# Crystals that contain niobium: densities of states near the Fermi level

Below are the calculated densities of states near the Fermi level of 11 crystals that contain niobium. The calculations used LDA as implemented in Quantum ESPRESSO. Before these calculations, all structures were relaxed with r2SCAN. The mean atomic mass in the table comes from the formula of each crystal rather than from the calculations.

```
crystal	structure	mean atomic mass (u)	DOS within 0.2 eV of the Fermi level (states/eV per atom)
TaNbIr6	P-6m2	178.4	0.386
Nb2W3	I4/mmm	147.5	0.524
Ta2Nb4C3	C2/m	85.5	0.340
Ta2Nb4C3	Cm	85.5	0.340
Hf2NbNiSi4	Pm	77.6	0.464
NbS	NiAs type	62.5	0.681
Zr3Nb2N5	R-3m	53.0	0.384
Ba2TiNbO6	P4/mmm	51.1	0.222
BaSrTiNbO6	Pmmm	46.2	0.217
Sr2TiNbO6	P4/mmm	41.2	0.193
Ca2TiNbO6	P4/mmm	31.7	0.190
```

In most pairs of crystals, the one with the higher mean atomic mass also has the higher density of states near the Fermi level. The comparison of TaNbIr6 with NbS runs against the tendency: the mean atomic mass of TaNbIr6 is higher (178.4 u against 62.5 u), whereas its density of states near the Fermi level is lower (0.386 states/eV per atom against 0.681 states/eV per atom).